### Calculated minimum optical phonon frequency, formation energy and mean nearest-neighbour distance for crystals that contain palladium

Here we look at 16 crystals that contain palladium. For each one, the table gives the minimum optical phonon frequency, formation energy and mean nearest-neighbour distance, calculated with SevenNet-l3i5 using SevenNet 0.13.0.

| crystal | min. optical phonon at Γ (cm⁻¹) | formation energy (eV/atom) | mean nearest-neighbour distance (Å) |
|---|---|---|---|
| Li2Pd3SO8 (R-3m) | -203.42 | -0.7826 | 1.84 |
| Li2Pd3SeO8 (R-3m) | -225.94 | -0.7580 | 1.94 |
| Ni3Pd2PtSi2 (Pm) | 89.79 | -0.5097 | 2.35 |
| NiPd3Ru2Si3 (Pm) | 71.17 | -0.5586 | 2.41 |
| PdIrSi2 (P2_1/m) | 46.12 | -0.6302 | 2.43 |
| PdPtSi (Pm) | 43.85 | -0.6714 | 2.45 |
| Pd4SiGe (Pmc2_1) | 45.94 | -0.6087 | 2.46 |
| Fe3CoNiPd (Amm2) | 102.96 | -0.0739 | 2.49 |
| MnFe2Ni7Pd2 (Pmm2) | 67.37 | -0.0595 | 2.51 |
| NiPd2SiGe2 (P-4m2) | 42.44 | -0.3226 | 2.52 |
| Ti2NiPd3Ge3 (Amm2) | 44.35 | -0.5455 | 2.54 |
| FeCo2Pd (P2/m) | -69.98 | 0.0555 | 2.59 |
| ZnNiAgPd (Cm) | 85.38 | -0.0838 | 2.68 |
| FePdSn2 (P6/mmm) | 15.47 | -0.2243 | 2.73 |
| In2Pd (P4/mmm) | 54.05 | -0.3631 | 2.85 |
| Ag2PdSn (Heusler) | 84.30 | -0.0842 | 2.88 |

Of all the crystals in the table, FeCo2Pd has the highest formation energy, at 0.0555 eV/atom, and Li2Pd3SO8 has the lowest formation energy, at -0.7826 eV/atom. There is a tendency in the table: where the mean nearest-neighbour distance is larger, the formation energy is usually higher as well. It is a tendency, not a strict law, so some crystals may not follow it. One exception is given by In2Pd and MnFe2Ni7Pd2, with values of mean nearest-neighbour distance of 2.85 Å and 2.51 Å and values of formation energy of -0.3631 eV/atom and -0.0595 eV/atom. Here the crystal with the larger mean nearest-neighbour distance, In2Pd, has the lower formation energy. It helps to compare groups. Among the 4 crystals that contain iron, the formation energy averages -0.0755 eV/atom, whereas the remaining crystals average -0.4932 eV/atom. Pd4SiGe and Fe3CoNiPd have nearly the same mean nearest-neighbour distance, 2.46 Å and 2.49 Å, but their formation energy differs clearly: -0.6087 eV/atom against -0.0739 eV/atom. In this table, a negative phonon frequency is how an imaginary frequency is written. An imaginary frequency tells us that the structure is not stable in this form.